**Point defects in crystals that contain sulfur: calculated change in volume per atom and distance to the site's neighbours**

The table lists the change in volume per atom and distance to the site's neighbours of 10 point defects in crystals that contain sulfur, calculated with SevenNet-l3i5 in SevenNet.

| crystal | crystal structure | defect | change in volume (%) | mean distance to neighbours (Å) |
|---|---|---|---|---|
| CsCrS2 | R-3m | P-doped, cell of 28 atoms | 0.1 | 2.4065 |
| Lu2MgS4 | spinel | Cd-doped, cell of 28 atoms | 0.8 | 2.5615 |
| MnS | R-3m | Cu-doped, cell of 28 atoms | -0.9 | 2.5378 |
| Cu2HgGeS4 | Pmn2_1 | Cd-doped, cell of 32 atoms | -0.2 | 2.5795 |
| TaSnS2 | P6_3/mmc | Se-doped, cell of 32 atoms | 0.8 | 2.5942 |
| CdS | zinc blende | Ti-doped, cell of 32 atoms | -1.2 | 2.3735 |
| Cd2SeS | P-4m2 | As-doped, cell of 24 atoms | 0.4 | 2.6142 |
| Cd2HgS3 | Imm2 | In-doped, −0.75% biaxial strain in the (001) plane, cell of 30 atoms | 0.0 | 2.5113 |
| In5AgSe4S4 | P-42m | N-doped, cell of 28 atoms | -3.0 | 2.0918 |
| Mg2CdSeS2 | Cmc2_1 | Be-doped, cell of 36 atoms | -2.4 | 2.2127 |

In general, the distance to the site's neighbours is larger where the change in volume per atom is larger. P-doped CsCrS2 and Cu-doped MnS run against this tendency. The change in volume per atom is 0.1 % for P-doped CsCrS2 and -0.9 % for Cu-doped MnS, but the distance to the site's neighbours of P-doped CsCrS2, 2.4065 Å, is smaller than that of Cu-doped MnS, 2.5378 Å. Averaged over the 3 crystals that contain selenium, the distance to the site's neighbours is 2.3062 Å, compared with 2.5092 Å for the rest.